Consider the following 6 crystals that contain sodium. Their elastic constant C13, band gap and elastic constant C11 were calculated using the unnamed code at the r2SCAN level, and the results are given in the table. The mean atomic mass is not a result of the calculations. It follows directly from the chemical formula.

```
crystal   structure  mean atomic mass (u)  C13 (GPa)  band gap (eV)  C11 (GPa)
KNaTa2O6     P4/mmm                 52.00       79.7            2.7     469.67
NaAsSe2        R-3m                 63.96       25.2            1.0      99.12
NaSbSe2        R-3m                 75.67       23.5            0.9      84.30
NaBiSe2        R-3m                 97.48       22.6            1.5      80.89
NaIn2      P6_3/mmc                 84.21       17.4            0.0      73.90
NaAgTe       P4/nmm                 86.15       23.2            1.0      62.41
```

As a general tendency, where the mean atomic mass is higher, the elastic constant C13 is lower. Compare NaBiSe2 with NaIn2. The mean atomic mass of NaBiSe2 is higher (97.48 u against 84.21 u), while its elastic constant C13 is higher (22.6 GPa against 17.4 GPa). The highest elastic constant C13 in the table belongs to KNaTa2O6, at 79.7 GPa, and the lowest to NaIn2, at 17.4 GPa.